### Calculated band gap and lattice parameter a for crystals of space group P6_3/mmc that contain gallium

Listed here are 7 crystals of space group P6_3/mmc that contain gallium together with their band gap and lattice parameter a, which were obtained from LDA calculations in the unnamed plane-wave code.

<table>
<tr><th>crystal</th><th>band gap (eV)</th><th>a (Å)</th></tr>
<tr><td>ScGaO3</td><td>3.023</td><td>3.2529</td></tr>
<tr><td>GaInO3</td><td>1.732</td><td>3.2924</td></tr>
<tr><td>LiGaO2</td><td>2.909</td><td>2.9569</td></tr>
<tr><td>GaCuO2</td><td>1.203</td><td>2.9356</td></tr>
<tr><td>Ti2Ga</td><td>0.000</td><td>4.4303</td></tr>
<tr><td>GaInO2</td><td>0.000</td><td>2.9577</td></tr>
<tr><td>GaAgO2</td><td>0.846</td><td>2.9484</td></tr>
</table>

Within this set, the band gap does not follow the lattice parameter a in any obvious way. Of all entries, GaCuO2 has the smallest lattice parameter a at 2.9356 Å, whereas Ti2Ga reaches 4.4303 Å, the largest lattice parameter a listed. For ScGaO3 and GaInO3, the lattice parameter a is nearly identical (3.2529 Å and 3.2924 Å), whereas the band gap differs markedly (3.023 eV and 1.732 eV).